# Minimum direct gaps in crystals of space group P6_222

I calculated the minimum direct gaps of 10 crystals of space group P6_222 with GLLB-SC in GPAW, and the table below lists the results. Before these calculations I relaxed the structures with PBEsol. The column with mean atomic mass is taken from the formula, not from any calculation.

```
crystal  minimum direct gap (eV)  mean atomic mass (u)
CO2                         9.91                  14.7
BeF2                       14.63                  15.7
SiO2                        9.85                  20.0
TiO2                        5.94                  26.6
SiS2                        3.78                  30.7
ZnF2                        8.29                  34.5
CdF2                        7.63                  50.1
MoSi2                       0.73                  50.7
SnS2                        2.09                  60.9
SiSe2                       2.15                  62.0
```

Where the mean atomic mass is higher, the minimum direct gap tends to be smaller, with some exceptions. An exception I find is ZnF2, whose mean atomic mass (34.5 u) is higher than that of TiO2 (26.6 u) while its minimum direct gap (8.29 eV) is larger than that of TiO2 (5.94 eV). CdF2 and SiS2 likewise break the pattern. Of the two, CdF2 has the higher mean atomic mass, 50.1 u against 30.7 u for SiS2. Even so, the minimum direct gap I obtained for CdF2, 7.63 eV, is larger than the 3.78 eV of SiS2. For the 3 entries that contain fluorine, the mean minimum direct gap comes to 10.18 eV, compared with 4.92 eV for all others.